**Results for crystals of three elements: mean nearest-neighbour distance and formation energy**

This table lists the mean nearest-neighbour distance and formation energy of 8 crystals of three elements, calculated with PBE in ABINIT. The mean atomic mass column comes straight from the chemical formula, not from the calculations.

| crystal | mean nearest-neighbour distance (Å) | mean atomic mass (u) | formation energy (eV/atom) |
|---|---|---|---|
| Al3P2N (Cmc2_1) | 2.08 | 26.15 | -0.785 |
| Ru4Si3C (R3) | 2.20 | 62.57 | -0.211 |
| MgSiO3 (R-3) | 1.83 | 20.08 | -2.678 |
| Na2NiO2 (Cmc2_1) | 2.07 | 27.33 | -1.155 |
| Ca2PbO4 (Pbam) | 2.25 | 50.19 | -2.106 |
| Na3SbS4 (P-42_1c) | 2.59 | 39.87 | -0.772 |
| CsAlS2 (Fd-3m) | 2.72 | 56.00 | -1.093 |
| Ga2SbAs (R3m) | 2.54 | 84.03 | -0.224 |

CsAlS2 comes out on top for mean nearest-neighbour distance with 2.72 Å, while MgSiO3 sits at the bottom with 1.83 Å. The mean nearest-neighbour distance and the mean atomic mass mostly move together, so a larger mean nearest-neighbour distance usually means a higher mean atomic mass. Compare Na3SbS4 with Ru4Si3C. Although the mean nearest-neighbour distance of Na3SbS4 is larger (2.59 Å against 2.20 Å), its mean atomic mass is lower, at 39.87 u against 62.57 u.